**Crystals of space group Fm-3m that contain antimony: volume per atom and density**

Calculations with PET-OMat-S+D3(BJ) in UPET 0.3.1 gave the volume per atom and density of the 6 crystals of space group Fm-3m that contain antimony listed here. The mean atomic mass required no calculation. It was determined from the formula of each crystal.

```
crystal     mean atomic mass (u)  volume per atom (Å³)  density (g/cm³)
Ba2BiSbO6                   70.1                  16.0            7.270
Sr2GaSbO6                   46.3                  12.5            6.168
Ca6SbAsN2                   46.5                  21.5            3.590
Cs2LiSbCl6                  60.7                  28.7            3.515
Na3Sb                       47.7                  24.8            3.188
K3SbCl6                     45.2                  33.9            2.210
```

The highest density was found for Ba2BiSbO6, at 7.270 g/cm³. The lowest density belonged to K3SbCl6, at 2.210 g/cm³. As a tendency, the density was lower for crystals with a larger volume per atom. One exception was Ba2BiSbO6: its volume per atom was larger than that of Sr2GaSbO6 (16.0 Å³ against 12.5 Å³), yet its density was higher (7.270 g/cm³ against 6.168 g/cm³). Its mean atomic mass of 70.1 u, against 46.3 u for Sr2GaSbO6, made Ba2BiSbO6 the denser crystal even though its volume per atom was larger.